### Films that contain nitrogen: calculated surface energy, density of states near the Fermi level and work function

The surface energy, density of states near the Fermi level and work function shown here for 13 films that contain nitrogen were obtained by calculation, with PBEsol as the method and GPAW as the program.

| crystal | crystal structure | film | surface energy (J/m²) | DOS within 0.2 eV of the Fermi level (states/eV per atom) | work function (eV) |
|---|---|---|---|---|---|
| ZrTi2N3(10-10) | P-3m1 | 10.6 Å | 2.9 | 0.49 | 4.00 |
| ZrHfN2(11-20) | P-6m2 | 4.7 Å | 2.8 | 0.65 | 3.73 |
| ZrNbCN(110) | P4/mmm | 4.5 Å | 1.7 | 0.44 | 2.86 |
| Ti2TaWN2(110) | P4mm | 6.5 Å | 1.8 | 0.81 | 3.85 |
| Ba2N(11-20) | R-3m | 9.9 Å | 0.4 | 0.45 | 2.17 |
| HfTiN2(110) | P4/mmm | 4.4 Å | 1.6 | 0.55 | 2.69 |
| Zr2AlN(10-10) | P6_3/mmc | 11.2 Å | 2.4 | 0.67 | 3.87 |
| WMoN(11-20) | R3m | 5.7 Å | 3.0 | 0.69 | 4.20 |
| TaNb2CN2(001) | Immm | 9.4 Å | 2.0 | 0.55 | 3.48 |
| ZrMoN2(11-20) | P-6m2 | 7.3 Å | 2.3 | 0.61 | 3.82 |
| Zr2CN(100) | P4/nmm | 4.9 Å | 3.4 | 0.57 | 3.18 |
| Ta3NbN4(100) | Imm2 | 7.3 Å | 3.4 | 0.52 | 4.41 |
| TaN(11-20) | WC type | 4.4 Å | 3.5 | 1.00 | 4.22 |

On the whole, crystals with a higher surface energy also have a larger work function, though the pattern is not without exceptions. One exception is Zr2CN(100) compared with Zr2AlN(10-10). Although the surface energy of Zr2CN(100) is higher, at 3.4 J/m² against 2.4 J/m², its work function of 3.18 eV is smaller than the 3.87 eV of Zr2AlN(10-10). No crystal in the table exceeds TaN(11-20) in surface energy, which reaches 3.5 J/m² there, and none falls below Ba2N(11-20), at 0.4 J/m².